**Formation energy, volume per atom and density across crystals of space group Cmc2_1**

This table covers 15 crystals of space group Cmc2_1. Its columns give the formation energy, volume per atom and density, computed with PET-MAD-S 1.6 using UPET 0.3.1. The mean atomic mass is the exception among the columns. It follows from the formula alone.

```
crystal      formation energy (eV/atom)  mean atomic mass (u)  volume per atom (Å³)  density (g/cm³)
Sr2MgSb2                          -1.14                 88.61                  34.1            4.314
Ag2SnTe2Se                        -0.19                111.44                  31.7            5.843
K2Se3                             -0.97                 63.02                  31.1            3.364
HfGeTe4                           -0.54                126.92                  30.8            6.846
RbYCdAs2                          -0.87                 87.33                  27.6            5.254
K2S3                              -1.00                 34.88                  27.2            2.126
SiGe3Sn2                           0.04                 80.57                  26.1            5.131
Mg3Se2S                           -1.54                 43.82                  25.1            2.899
Li2La2Si2Ge                       -0.71                 60.07                  21.4            4.666
Na2S3                             -0.84                 28.43                  21.3            2.217
Li2S3                             -0.84                 22.01                  18.9            1.929
PdPt2S3                           -0.28                 98.79                  17.7            9.254
Ga2BP3                            -0.41                 40.53                  16.9            3.982
In2BN3                            -0.30                 47.08                  11.3            6.906
ZrW2N3                            -0.71                 83.49                  10.8           12.858
```

ZrW2N3 has the highest density here, 12.858 g/cm³. Li2S3 has the lowest, 1.929 g/cm³. Put the density next to the mean atomic mass. Where the density is higher, the mean atomic mass is mostly higher as well.

Not every pair follows this. For In2BN3, the density is 6.906 g/cm³, above the 4.314 g/cm³ of Sr2MgSb2. But the mean atomic mass of In2BN3 is 47.08 u, which is lower than the 88.61 u of Sr2MgSb2. Density is mean atomic mass over volume per atom. Sr2MgSb2 has the heavier atoms. But its volume per atom is 34.1 Å³, against 11.3 Å³ for In2BN3. That difference is big enough to make Sr2MgSb2 less dense than In2BN3. Go down a group with one element: Li2S3 1.929 g/cm³, Na2S3 2.217 g/cm³, K2S3 2.126 g/cm³. The density does not follow one direction along the way.